## Table: band gaps of crystals of space group F-43m that contain oxygen

For 11 crystals of space group F-43m that contain oxygen, we calculated the band gaps with r2SCAN, using Quantum ESPRESSO. The results are collected in the following table. The crystal structures had been relaxed with PBE before these calculations. Keep in mind that the mean atomic mass comes from the chemical formula, not from the calculations.

```
crystal     band gap (eV)  mean atomic mass (u)
KClO4               5.681                    23
ZnAl4CdO8           3.616                    30
RbClO4              5.734                    31
CsClO4              5.881                    39
HfSiO4              5.357                    45
HfTiO4              4.478                    48
SrYTaZnO6           3.111                    52
KSrLaWO6            2.622                    55
BaSrHfTiO6          2.911                    55
SrLaTaZnO6          3.707                    57
RbSrLaWO6           2.619                    59
```

The mean atomic mass and the band gap tend to move in opposite directions: where the mean atomic mass is higher, the band gap is usually smaller. HfSiO4 and ZnAl4CdO8 go against this tendency. With a mean atomic mass of 45 u, HfSiO4 is above ZnAl4CdO8 (30 u), while the band gap of HfSiO4, 5.357 eV, is larger than that of ZnAl4CdO8, 3.616 eV.

Whether all of these crystals can be made is not something these calculations answer. A few of them are known only on paper.